Computed substitution energy and density of states near the Fermi level for point defects in crystals that contain mercury

The substitution energy and density of states near the Fermi level of 6 point defects in crystals that contain mercury were computed with PBEsol in GPAW. The table collects the results.

| crystal | crystal structure | defect | substitution energy (eV) | DOS within 0.4 eV of the Fermi level (states/eV per atom) |
|---|---|---|---|---|
| Hg2TeS | R3m | I-doped, cell of 28 atoms | −0.40 | 0.1 |
| Hg4Pt | Im-3m | Pd-doped, cell of 25 atoms | 0.08 | 0.2 |
| Mg2Hg | Pnma | Pb-doped, cell of 24 atoms | 0.63 | 0.3 |
| Li4NiHg2Sn | R3m | Co-doped, cell of 32 atoms | 0.78 | 0.4 |
| CaHgBi | half-Heusler | Zn-doped, cell of 24 atoms | 0.24 | 0.5 |
| ZrHg3 | Cu3Au type | Sn-doped, cell of 32 atoms | 1.11 | 0.6 |

At 0.6 states/eV per atom, the density of states near the Fermi level of Sn-doped ZrHg3 is the highest in the set. The density of states near the Fermi level of I-doped Hg2TeS is the lowest, at 0.1 states/eV per atom. Where the density of states near the Fermi level is higher, the substitution energy is usually higher too. For Zn-doped CaHgBi and Pb-doped Mg2Hg the order is not as expected. Zn-doped CaHgBi has a higher density of states near the Fermi level (0.5 states/eV per atom against 0.3 states/eV per atom) and a lower substitution energy (0.24 eV against 0.63 eV).